In the table, calculated values of the mean nearest-neighbour distance and band gap are given for 15 single layers. The calculations were performed with VASP at the PBE+D3(BJ) level.

```
crystal       mean nearest-neighbour distance (Å)  band gap (eV)
Mo3Te2S4                                   2.4697            1.5
NaBiAsBr                                   2.7274            0.4
Mo2TeS3                                    2.4507            1.5
ZrTaSnS6                                   2.5044            0.0
VAsBr                                      2.5107            0.0
Ga2Sb4Te3Se6                               2.6697            0.7
CdBiClO2                                   2.2333            3.2
PbIBr                                      3.1212            2.8
Zn2GeP2Cl2                                 2.2841            1.2
Sc2Te2Se                                   2.8204            0.6
GeSn3Se4S4                                 2.5612            0.6
TaIN                                       2.3621            0.0
Al2SeS                                     2.3842            2.1
WMo3Te7Se                                  2.7095            0.0
Mo3SnSe8                                   2.5812            0.0
```

The largest mean nearest-neighbour distance in the table is found for PbIBr (3.1212 Å), and the smallest for CdBiClO2 (2.2333 Å). The mean nearest-neighbour distance and the band gap appear to be unrelated within this set. The mean nearest-neighbour distance of Mo3Te2S4, 2.4697 Å, is close to that of ZrTaSnS6, 2.5044 Å. The band gap, however, is 1.5 eV for Mo3Te2S4 and 0.0 eV for ZrTaSnS6.